Summary of distance to the site's neighbours, density of states near the Fermi level, change in volume per atom and substitution energy in copper-doped crystals

This table covers 6 copper-doped crystals. Their distance to the site's neighbours, density of states near the Fermi level, change in volume per atom and substitution energy were calculated in the unnamed code at the PBEsol level.

```json
[
  {"crystal": "NbN", "crystal structure": "NiAs type", "defect": "Cu-doped, cell of 36 atoms", "mean distance to neighbours (Å)": 2.255, "DOS within 0.4 eV of the Fermi level (states/eV per atom)": 0.3, "change in volume (%)": -0.39, "substitution energy (eV)": 3.55},
  {"crystal": "Au5Sn", "crystal structure": "R32", "defect": "Cu-doped, cell of 24 atoms", "mean distance to neighbours (Å)": 2.876, "DOS within 0.4 eV of the Fermi level (states/eV per atom)": 0.3, "change in volume (%)": -1.13, "substitution energy (eV)": 0.09},
  {"crystal": "In3Ni2", "crystal structure": "P-3m1", "defect": "Cu-doped, cell of 30 atoms", "mean distance to neighbours (Å)": 2.764, "DOS within 0.4 eV of the Fermi level (states/eV per atom)": 0.3, "change in volume (%)": 0.56, "substitution energy (eV)": 0.42},
  {"crystal": "Ni3Si", "crystal structure": "Cu3Au type", "defect": "Cu-doped, cell of 32 atoms", "mean distance to neighbours (Å)": 2.463, "DOS within 0.4 eV of the Fermi level (states/eV per atom)": 0.5, "change in volume (%)": 0.35, "substitution energy (eV)": 0.43},
  {"crystal": "FeCo3B4", "crystal structure": "Pm", "defect": "Cu-doped, cell of 32 atoms", "mean distance to neighbours (Å)": 2.168, "DOS within 0.4 eV of the Fermi level (states/eV per atom)": 0.6, "change in volume (%)": 0.50, "substitution energy (eV)": 1.09},
  {"crystal": "Pt3Rh", "crystal structure": "P4/mmm", "defect": "Cu-doped, +2.4% biaxial strain in the (001) plane, cell of 32 atoms", "mean distance to neighbours (Å)": 2.728, "DOS within 0.4 eV of the Fermi level (states/eV per atom)": 1.5, "change in volume (%)": -0.52, "substitution energy (eV)": -0.09}
]
```

Of all entries, Cu-doped Au5Sn has the largest distance to the site's neighbours, at 2.876 Å, and Cu-doped FeCo3B4 the smallest, at 2.168 Å. On the whole, entries whose distance to the site's neighbours is larger show a lower substitution energy. Compare Cu-doped NbN and Cu-doped FeCo3B4: Cu-doped NbN has the larger distance to the site's neighbours, 2.255 Å against 2.168 Å, yet its substitution energy of 3.55 eV is higher than the 1.09 eV found for Cu-doped FeCo3B4.

For the defect energies, atoms are exchanged with the pure elements, and every defect is neutral.